The table covers 13 point defects in crystals that contain tantalum. For each one it lists the distance to the site's neighbours and change in volume per atom, as calculated in VASP with r2SCAN.

```
crystal,crystal structure,defect,mean distance to neighbours (Å),change in volume (%)
TaSi3C4,P3m1,"N-doped, cell of 32 atoms",1.9425,-0.69
TaSiC2,P6_3mc,"In-doped, cell of 32 atoms",2.1830,2.79
TaNb2P3,C2,12.5% Mo,2.5057,-0.91
Ta2NbSiC2,I4mm,"Hf-doped, cell of 30 atoms",2.2145,0.48
TaSi2,P6_222,"Sb-doped, cell of 27 atoms",2.9231,2.41
Ta3Nb,Fm-3m,"Ti-doped, cell of 32 atoms",2.8663,-0.20
HfTaC2,P4/mmm,"O-doped, cell of 32 atoms",2.3889,0.27
Ta2O5,Cmmm,5% Cl,2.4498,0.25
Ta,bcc,"Mg-doped, cell of 32 atoms",2.9003,0.10
TiTa2NbC4,Cmmm,6.25% B,2.2356,0.55
Ta4NbN5,P-6m2,"Zr-doped, cell of 40 atoms",2.2788,0.65
Ta2NbSi6,C222,"V-doped, cell of 36 atoms",2.6464,-1.09
BaTaO3,cubic perovskite,25% Nb,2.0778,0.19
```

Knowing the change in volume per atom of a crystal here tells you little about its distance to the site's neighbours.